# Results for point defects in crystals that contain titanium: distance to the site's neighbours and maximum gap near the Fermi level

Calculations with PBE in VASP gave the distance to the site's neighbours and maximum gap near the Fermi level of 9 point defects in crystals that contain titanium, which are listed in the table.

```
crystal    crystal structure                                                            defect  mean distance to neighbours (Å)  max. gap near the Fermi level (eV)
BaTiO3                  Cmm2  V-doped, +3% biaxial strain in the (110) plane, cell of 30 atoms                            1.705                               0.998
TiSiO4                    C2                  6.25% N, +0.5% biaxial strain in the (110) plane                            1.798                               2.588
TiGeO4                  Cmmm                                        Nb-doped, cell of 24 atoms                            1.997                               1.217
ZrTiO4                 I-4m2                                                            20% Pd                            2.037                               1.272
TiO2                  P2_1/c                                                            25% Nb                            2.061                               2.249
Ba2ZrTiO6              Fm-3m                                                           8.33% N                            2.108                               1.194
ZrTiPb2O6               Pmm2                                                           16.7% N                            2.122                               1.413
ZrTiGe2O8               Immm                                        Bi-doped, cell of 36 atoms                            2.202                               0.416
BaSrTi2O6                R3m                                                          8.33% Cl                            2.456                               1.832
```

BaSrTi2O6 with 8.33% Cl had the largest distance to the site's neighbours, at 2.456 Å, and V-doped BaTiO3 the smallest, at 1.705 Å. Across the entries, the distance to the site's neighbours and the maximum gap near the Fermi level varied without a clear pattern between them. ZrTiO4 with 20% Pd and TiO2 with 25% Nb had nearly the same distance to the site's neighbours (2.037 Å and 2.061 Å) but clearly different maximum gaps near the Fermi level (1.272 eV and 2.249 eV).